The table below lists the mean nearest-neighbour distance, maximum zone-centre phonon frequency without LO shift and minimum optical phonon frequency of 12 crystals that contain hydrogen, which I calculated with PBE in SIESTA. The column with the mean atomic mass is determined by the formula of each crystal rather than by the calculations.

```json
[
  {"crystal": "BaGaSnH (P3m1)", "mean nearest-neighbour distance (Å)": 2.2488, "max. phonon at Γ, no LO shift (cm⁻¹)": 1104.78, "mean atomic mass (u)": 81.69, "min. optical phonon at Γ (cm⁻¹)": 90},
  {"crystal": "HfH2 (fluorite)", "mean nearest-neighbour distance (Å)": 2.0496, "max. phonon at Γ, no LO shift (cm⁻¹)": 1235.77, "mean atomic mass (u)": 60.17, "min. optical phonon at Γ (cm⁻¹)": 1035},
  {"crystal": "LaH2F (P4/mmm)", "mean nearest-neighbour distance (Å)": 2.3157, "max. phonon at Γ, no LO shift (cm⁻¹)": 1169.45, "mean atomic mass (u)": 39.98, "min. optical phonon at Γ (cm⁻¹)": -266},
  {"crystal": "SrGaSiH (P3m1)", "mean nearest-neighbour distance (Å)": 2.1331, "max. phonon at Γ, no LO shift (cm⁻¹)": 1060.89, "mean atomic mass (u)": 46.61, "min. optical phonon at Γ (cm⁻¹)": 121},
  {"crystal": "TiH2 (fluorite)", "mean nearest-neighbour distance (Å)": 1.9172, "max. phonon at Γ, no LO shift (cm⁻¹)": 1277.84, "mean atomic mass (u)": 16.63, "min. optical phonon at Γ (cm⁻¹)": 1098},
  {"crystal": "Mg2FeH6 (Fm-3m)", "mean nearest-neighbour distance (Å)": 1.7166, "max. phonon at Γ, no LO shift (cm⁻¹)": 1913.16, "mean atomic mass (u)": 12.28, "min. optical phonon at Γ (cm⁻¹)": 204},
  {"crystal": "KNbH3 (cubic perovskite)", "mean nearest-neighbour distance (Å)": 2.1603, "max. phonon at Γ, no LO shift (cm⁻¹)": 1323.92, "mean atomic mass (u)": 27.01, "min. optical phonon at Γ (cm⁻¹)": 177},
  {"crystal": "CuH (wurtzite)", "mean nearest-neighbour distance (Å)": 1.7294, "max. phonon at Γ, no LO shift (cm⁻¹)": 1169.48, "mean atomic mass (u)": 32.28, "min. optical phonon at Γ (cm⁻¹)": 103},
  {"crystal": "Ca2FeH6 (Fm-3m)", "mean nearest-neighbour distance (Å)": 1.7984, "max. phonon at Γ, no LO shift (cm⁻¹)": 1723.59, "mean atomic mass (u)": 15.78, "min. optical phonon at Γ (cm⁻¹)": 187},
  {"crystal": "CaCuH3 (cubic perovskite)", "mean nearest-neighbour distance (Å)": 1.9592, "max. phonon at Γ, no LO shift (cm⁻¹)": 1155.76, "mean atomic mass (u)": 21.33, "min. optical phonon at Γ (cm⁻¹)": 152},
  {"crystal": "Ca2AsH (P4/mmm)", "mean nearest-neighbour distance (Å)": 2.5628, "max. phonon at Γ, no LO shift (cm⁻¹)": 794.44, "mean atomic mass (u)": 39.02, "min. optical phonon at Γ (cm⁻¹)": 38},
  {"crystal": "LaAlH6 (R-3m)", "mean nearest-neighbour distance (Å)": 1.8305, "max. phonon at Γ, no LO shift (cm⁻¹)": 1617.18, "mean atomic mass (u)": 21.49, "min. optical phonon at Γ (cm⁻¹)": -122}
]
```

The smallest mean nearest-neighbour distance in this set is that of Mg2FeH6 (1.7166 Å), and the largest is that of Ca2AsH (2.5628 Å). Looking at the maximum zone-centre phonon frequencies without LO shift and mean nearest-neighbour distances together, a higher maximum zone-centre phonon frequency without LO shift is mostly accompanied by a smaller mean nearest-neighbour distance. The tendency does not hold for LaH2F and SrGaSiH. The maximum zone-centre phonon frequency without LO shift of LaH2F is higher (1169.45 cm⁻¹, against 1060.89 cm⁻¹ for SrGaSiH). Its mean nearest-neighbour distance is larger (2.3157 Å, against 2.1331 Å). A negative frequency in the table below marks an imaginary mode, which means the structure is unstable in the form considered here.